**Minimum direct gaps of crystals that contain sulfur**

For 16 crystals that contain sulfur, the minimum direct gaps were calculated with ABINIT 10.8.3 at the LDA level and are given in the table. The calculations used crystal structures relaxed with rev-vdW-DF2. The mean atomic mass depends only on the formula and is therefore not a calculated result.

| crystal | structure | minimum direct gap (eV) | mean atomic mass (u) |
|---|---|---|---|
| WS2 | R3m | 1.86 | 83 |
| WS2 | P6_3/mmc | 1.78 | 83 |
| WMo3S8 | P-6m2 | 1.53 | 61 |
| WMoS4 | P-3m1 | 1.49 | 68 |
| Cu2WSe2S2 | P2 | 1.37 | 76 |
| MgSnS2 | P4mm | 1.11 | 52 |
| Ge4Se3S | Pm | 0.93 | 70 |
| GeSnS2 | Cmc2_1 | 0.90 | 64 |
| WMoTe2SeS | P3m1 | 0.84 | 108 |
| ScGe2SbS5 | P3m1 | 0.80 | 52 |
| Pb2SeS | Amm2 | 0.80 | 131 |
| PbS | P6_3mc | 0.57 | 120 |
| SnS | P4/nmm | 0.44 | 75 |
| CdS | NiAs type | 0.34 | 72 |
| Hf2TiS6 | C2/m | 0.32 | 66 |
| Pb4Se3S | Pmm2 | 0.23 | 137 |

No clear relation between the minimum direct gap and the mean atomic mass can be seen in this table. The mean minimum direct gap is 1.48 eV for the 6 crystals that contain tungsten and 0.64 eV for all other crystals in the table. WS2 (R3m) has the largest minimum direct gap (1.86 eV) and Pb4Se3S the smallest (0.23 eV).